# Crystals of three elements: volume per atom, minimum direct gap and formation energy

For 11 crystals of three elements we have calculated the volume per atom, minimum direct gap and formation energy with optB88-vdW, and the runs were done in VASP 6.6.1. The results are tabulated below.

| crystal | structure | volume per atom (Å³) | minimum direct gap (eV) | formation energy (eV/atom) |
|---|---|---|---|---|
| CaBe2P2 | P-3m1 | 15.97 | 1.522 | -0.861 |
| NaBiO2 | P4mm | 15.60 | 1.351 | -1.434 |
| YAlO3 | cubic perovskite | 10.12 | 3.523 | -3.596 |
| AlBN2 | P-4m2 | 8.18 | 3.239 | -1.190 |
| ZrPtSi | half-Heusler | 19.28 | 1.835 | -1.009 |
| YAlO3 | R-3c | 10.24 | 5.137 | -3.695 |
| GeBi2Te4 | R3m | 34.15 | 0.407 | -0.182 |
| YAlO3 | P6_3/mmc | 11.89 | 4.047 | -3.622 |
| InBN2 | P-4m2 | 10.16 | 0.720 | -0.089 |
| YAlO3 | Pnma | 10.33 | 5.716 | -3.722 |
| Ru4Si3Ge | R3 | 13.83 | 0.274 | -0.414 |

There is a general tendency in the table for a higher formation energy to go with a smaller minimum direct gap, although it does not hold for every pair. ZrPtSi goes against this: its formation energy is higher than that of NaBiO2 (-1.009 eV/atom against -1.434 eV/atom), yet its minimum direct gap is larger (1.835 eV against 1.351 eV). Taking only the 4 crystals that contain yttrium gives a mean formation energy of -3.659 eV/atom. The rest of the table gives -0.740 eV/atom. Formation energy runs from -3.722 eV/atom for YAlO3 (Pnma) up to -0.089 eV/atom for InBN2.